Below are the net spin moment per atom and density of states near the Fermi level of 7 crystals of space group P4mm. The values are results of PBE calculations carried out with VASP. The mean atomic mass is not a result of the calculations. It follows directly from the chemical formula.

```
crystal,net moment per atom (μB),mean atomic mass (u),DOS within 0.2 eV of the Fermi level (states/eV per atom)
ScTaFeCo,0.265,85.2,0.6
Fe2Co3Ag3,1.325,76.5,0.8
AlCoRuSn,0.102,76.4,0.4
ZrHfCo6B,0.304,70.5,0.7
Co3Ni4Cu,0.920,59.4,1.2
Mn3Cd2Ni3C2,0.630,59.0,0.8
SrV2C2,0.100,42.7,0.7
```

Crystals with a larger net spin moment per atom mostly also have a higher density of states near the Fermi level. This does not hold for ScTaFeCo and SrV2C2: ScTaFeCo has the larger net spin moment per atom of the two, 0.265 μB compared with 0.100 μB, while its density of states near the Fermi level of 0.6 states/eV per atom is lower than the 0.7 states/eV per atom of SrV2C2. The density of states near the Fermi level is highest for Co3Ni4Cu (1.2 states/eV per atom) and lowest for AlCoRuSn (0.4 states/eV per atom).